For 8 crystals of two elements I computed mean nearest-neighbour distance and density at the PET-MAD-S 1.6 level in UPET 0.3.1. The table gives the values. Unlike the other values, the mean atomic mass follows from the formula alone.

```
crystal            mean atomic mass (u)  mean nearest-neighbour distance (Å)  density (g/cm³)
BaSi2 (I4_1/amd)                     64                                2.660            4.138
Li5As (R32)                          18                                2.734            1.842
In2S3 (P6_1)                         65                                2.464            4.109
Mo5Ge3 (I4/mcm)                      87                                2.556            9.650
V3Ag (Cu3Au type)                    65                                2.734            7.488
Ti3Al5 (Pmmm)                        35                                2.756            3.652
OsS2 (Pnnm)                          85                                2.338            9.016
TiAl (C2/m)                          37                                2.742            3.836
```

Of all the crystals, Ti3Al5 has the largest mean nearest-neighbour distance, at 2.756 Å, and OsS2 has the smallest, at 2.338 Å. Crystals with a larger mean nearest-neighbour distance mostly have a lower mean atomic mass. V3Ag and BaSi2 are an exception. V3Ag has the larger mean nearest-neighbour distance (2.734 Å against 2.660 Å). Yet its mean atomic mass is higher, at 65 u against 64 u.